# Data for films that contain silicon: work function and density of states near the Fermi level

I used SIESTA with LDA to calculate the work function and density of states near the Fermi level of 18 films that contain silicon. The table collects the results. For the structures I relied on a prior relaxation with r2SCAN.

| crystal | crystal structure | film | work function (eV) | DOS within 0.2 eV of the Fermi level (states/eV per atom) |
|---|---|---|---|---|
| TiTa2Si3Ge3(001) | C2 | 13.3 Å | 4.372 | 0.61 |
| WSiC2(11-20) | R3m | 4.6 Å | 4.784 | 0.45 |
| NiIrSiGe(110) | Pmm2 | 6.8 Å | 4.811 | 0.44 |
| CrMoSi2(001) | P2_1 | 9.4 Å | 4.110 | 0.74 |
| Ni2Si(111) | antifluorite | 6.1 Å | 4.499 | 0.32 |
| Si3C(110) | Imm2 | 12.9 Å | 4.610 | 0.16 |
| NiPdSiGe(001) | P2_1 | 16.7 Å | 4.621 | 0.41 |
| NbSi2(11-20) | P6_422 | 4.0 Å | 4.393 | 0.63 |
| ZrIr2MoSi2(100) | Pmn2_1 | 5.7 Å | 4.465 | 0.76 |
| Hf2Si(100) | I4/mcm | 9.8 Å | 2.758 | 0.69 |
| NiSi(001) | P2_13 | 8.9 Å | 4.822 | 0.31 |
| NbIrSi(001) | Pnma | 10.9 Å | 4.326 | 0.71 |
| PdPtSi2(010) | P2_1/m | 5.3 Å | 4.820 | 0.41 |
| TiNbSi4(001) | C2/m | 14.3 Å | 4.469 | 0.47 |
| Pt2Si(10-10) | P-62m | 22.5 Å | 5.207 | 0.25 |
| CoNiSi2(100) | P2_1 | 4.4 Å | 4.880 | 0.53 |
| CoPtSi2(010) | Pmc2_1 | 11.8 Å | 4.866 | 0.32 |
| TiTaSi4(110) | F222 | 6.2 Å | 4.193 | 0.62 |

No crystal here has a work function above that of Pt2Si(10-10) (5.207 eV) or below that of Hf2Si(100) (2.758 eV). The work function and the density of states near the Fermi level tend to move in opposite directions, with some exceptions.

The tendency does not hold for CoNiSi2(100) and Si3C(110). The work function of CoNiSi2(100) is larger (4.880 eV against 4.610 eV), but its density of states near the Fermi level (0.53 states/eV per atom) is higher than that of Si3C(110) (0.16 states/eV per atom). With a work function of 4.465 eV for ZrIr2MoSi2(100) and 4.469 eV for TiNbSi4(001), the two are close in work function. Their density of states near the Fermi level, however, is 0.76 states/eV per atom and 0.47 states/eV per atom. A mean work function of 4.964 eV is found for the 3 crystals that contain platinum, against 4.408 eV for the remaining ones.